Computed density, formation energy and volume per atom of crystals that contain carbon

Below you find the density, formation energy and volume per atom for 19 crystals that contain carbon. The numbers are calculated values. We used PBE in VASP. The mean atomic mass is listed for comparison. It is worked out from the formula alone.

| crystal | structure | density (g/cm³) | mean atomic mass (u) | formation energy (eV/atom) | volume per atom (Å³) |
|---|---|---|---|---|---|
| Ti2V2WC5 | R3m | 7.510 | 44.2 | -0.547 | 9.8 |
| TiWCN | Pmm2 | 10.322 | 64.4 | -0.524 | 10.4 |
| Ta2WCN2 | P3m1 | 14.936 | 97.6 | -0.770 | 10.9 |
| TiNbCN | Pmm2 | 6.323 | 41.7 | -0.643 | 11.0 |
| Ta5CrC6 | Cmmm | 12.985 | 85.7 | -0.512 | 11.0 |
| Ta2Nb2C3N | Cmm2 | 10.849 | 74.7 | -0.471 | 11.4 |
| HfTaC2 | P4/nmm | 13.458 | 95.9 | -0.841 | 11.8 |
| Hf2TiSi3C6 | P31m | 6.092 | 46.8 | -0.113 | 12.7 |
| Si3GeC2 | Pm | 3.623 | 30.2 | 0.315 | 13.8 |
| Si5Ge2SnC4 | P3m1 | 4.274 | 37.7 | 0.340 | 14.6 |
| HfNbMoC | P-6m2 | 10.064 | 94.8 | -0.196 | 15.6 |
| Ge4PbC3 | P3m1 | 6.580 | 66.7 | 0.826 | 16.8 |
| ScZnTlC2 | P-4m2 | 6.471 | 67.7 | 0.685 | 17.4 |
| Si15C | Amm2 | 2.373 | 27.1 | 0.087 | 19.0 |
| Si3Ge4C | P3m1 | 4.137 | 48.3 | 0.337 | 19.4 |
| Si4Sn5C3 | Cm | 5.099 | 61.8 | 0.506 | 20.1 |
| Ge5Sn3C2 | Imm2 | 5.633 | 74.3 | 0.546 | 21.9 |
| Si7Ge3Sn3C | Cm | 4.160 | 55.9 | 0.197 | 22.3 |
| Ge2Sn5C | Pm | 5.588 | 93.9 | 0.390 | 27.9 |

Crystals with a higher density tend to have a higher mean atomic mass as well. Take Ti2V2WC5 and Ge2Sn5C. The density of Ti2V2WC5 is higher, 7.510 g/cm³ against 5.588 g/cm³. But its mean atomic mass is lower, 44.2 u against 93.9 u.

Look at the volume per atom: 27.9 Å³ for Ge2Sn5C and 9.8 Å³ for Ti2V2WC5. The atoms of Ge2Sn5C are heavier, but they are spread over more room. Since density is mean atomic mass divided by volume per atom, Ge2Sn5C comes out less dense. The density spans a range from 2.373 g/cm³ for Si15C to 14.936 g/cm³ for Ta2WCN2.